### Data on lattice parameter c and volume per atom for crystals of space group P31m that contain sulfur

Listed below are 6 crystals of space group P31m that contain sulfur with their lattice parameter c and volume per atom, as obtained from SevenNet-0 calculations in SevenNet 0.13.0.

```
crystal         c (Å)  volume per atom (Å³)
Hg6Te3SeS2     7.4120                  32.6
Cd6Te3SeS2     7.3231                  31.7
Zn6Te3SeS2     6.7971                  25.4
Mg3ZnCd2Se3S3  6.7941                  25.4
ZnCd5S6        6.7688                  25.2
Zn5CdS6        6.4005                  21.1
```

Where the lattice parameter c is larger, the volume per atom is mostly larger as well. Of all entries, Hg6Te3SeS2 has the largest lattice parameter c, 7.4120 Å, and Zn5CdS6 the smallest lattice parameter c, 6.4005 Å. In Zn6Te3SeS2 6.7971 Å, Cd6Te3SeS2 7.3231 Å, Hg6Te3SeS2 7.4120 Å, only one element changes, and the lattice parameter c increases with each step down its group. Splitting the table into the 3 crystals that contain tellurium and the rest gives a mean lattice parameter c of 7.1774 Å for the first group and 6.6545 Å for the second.